A table of films with (10-10) faces with their mean nearest-neighbour distance, surface energy and work function

The values in the table were not taken from experiment but calculated with PBE in Quantum ESPRESSO: they gave the mean nearest-neighbour distance, surface energy and work function of 13 films with (10-10) faces.

| crystal | crystal structure | film | mean nearest-neighbour distance (Å) | surface energy (J/m²) | work function (eV) |
|---|---|---|---|---|---|
| ZrAlN2(10-10) | P-3m1 | 7.8 Å | 2.068 | 1.74 | 3.865 |
| Ti2CN(10-10) | P-3m1 | 10.4 Å | 2.099 | 2.39 | 2.979 |
| NbN(10-10) | NiAs type | 7.8 Å | 2.156 | 2.15 | 3.655 |
| YIn2N3(10-10) | P-3m1 | 11.8 Å | 2.258 | 2.15 | 4.820 |
| CoRh(10-10) | R-3m | 6.1 Å | 2.505 | 2.23 | 4.615 |
| TiPdGe(10-10) | P-62m | 9.6 Å | 2.568 | 1.71 | 4.418 |
| Ti(10-10) | P6/mmm | 10.6 Å | 2.638 | 2.42 | 3.506 |
| MnZnTe2(10-10) | P-3m1 | 7.1 Å | 2.776 | 0.21 | 4.786 |
| Al(10-10) | P6_3/mmc | 12.4 Å | 2.821 | 0.84 | 4.059 |
| YAuSn(10-10) | P6_3mc | 8.2 Å | 2.879 | 1.21 | 4.477 |
| In3Ag2(10-10) | P-3m1 | 4.1 Å | 2.920 | 0.62 | 3.819 |
| YAgPb(10-10) | P-62m | 6.5 Å | 2.987 | 1.05 | 3.281 |
| Sc2Pb(10-10) | P6_3/mmc | 4.4 Å | 3.028 | 1.03 | 3.709 |

As a rule, though not without exceptions, the crystals with the larger mean nearest-neighbour distance were those with the lower surface energy. This did not hold for Ti(10-10) and ZrAlN2(10-10). Although the mean nearest-neighbour distance was larger for Ti(10-10) (2.638 Å) than for ZrAlN2(10-10) (2.068 Å), the surface energy of Ti(10-10) (2.42 J/m²) was higher than that of ZrAlN2(10-10) (1.74 J/m²). Likewise, YAgPb(10-10) did not follow the pattern. Its mean nearest-neighbour distance was 2.987 Å, larger than the 2.776 Å of MnZnTe2(10-10), while its surface energy was 1.05 J/m² and thus higher than the 0.21 J/m² found for MnZnTe2(10-10).